Overview of mean nearest-neighbour distance and band gap in single layers

This table lists the mean nearest-neighbour distance and band gap of 10 single layers, as calculated with PBEsol in GPAW.

| crystal | mean nearest-neighbour distance (Å) | band gap (eV) |
|---|---|---|
| TiVS4 | 2.3556 | 0.0 |
| Al2Ge2S5 | 2.4965 | 0.0 |
| Ta2Se3S | 2.5320 | 0.0 |
| Pd2Pt2TeSe3S4 | 2.2989 | 1.2 |
| W2Mo2TeSe6S | 2.4901 | 1.5 |
| Al4Ga2TeSe5 | 2.4708 | 1.9 |
| TiCdCl6 | 2.3776 | 2.0 |
| W2MoTe2Se3S | 2.5164 | 1.5 |
| BaIBr | 3.2830 | 4.4 |
| GaCuTeSe | 2.4171 | 0.0 |

Band gap averages 0.7 eV among the 6 crystals that contain sulfur and 2.1 eV among the others. Across the table, knowing the band gap of a crystal says little about its mean nearest-neighbour distance.